For 9 crystals of three elements, the density, formation energy and volume per atom were calculated with PW91 using VASP, and the results are given below. The mean atomic mass was not calculated with the method above. It follows from the chemical formula.

| crystal | density (g/cm³) | formation energy (eV/atom) | mean atomic mass (u) | volume per atom (Å³) |
|---|---|---|---|---|
| Mg3SeS2 (P3m1) | 2.5 | −1.40 | 36 | 24.2 |
| MnCdSe2 (R3m) | 4.9 | −0.47 | 81 | 27.7 |
| InAgSe2 (I-42d) | 5.5 | −0.43 | 95 | 28.9 |
| TaAl6W (Cmmm) | 7.0 | −0.22 | 66 | 15.6 |
| Cu5AgSn6 (R-3) | 7.8 | −0.01 | 95 | 20.2 |
| LaTaO4 (P-4m2) | 8.3 | −3.01 | 64 | 12.8 |
| TiTaMo10 (I4/mmm) | 10.3 | −0.10 | 99 | 16.0 |
| HfPtGe (half-Heusler) | 12.5 | −0.98 | 149 | 19.7 |
| Ta2WN3 (P-6) | 14.3 | −0.79 | 98 | 11.4 |

The density ranges from 2.5 g/cm³ for Mg3SeS2 to 14.3 g/cm³ for Ta2WN3. As a tendency, the volume per atom decreases as the density increases, so crystals with a higher density mostly show a smaller volume per atom. The tendency does not hold for InAgSe2 and Mg3SeS2. Although the density of InAgSe2 is higher (5.5 g/cm³ against 2.5 g/cm³), its volume per atom is larger (28.9 Å³ against 24.2 Å³). InAgSe2 has the larger volume per atom, yet it is the denser of the two. This is because its atoms are heavier on average, 95 u against 36 u for Mg3SeS2. Grouping the crystals shows that the 3 which contain selenium reach a mean density of 4.3 g/cm³, against 10.0 g/cm³ for the others.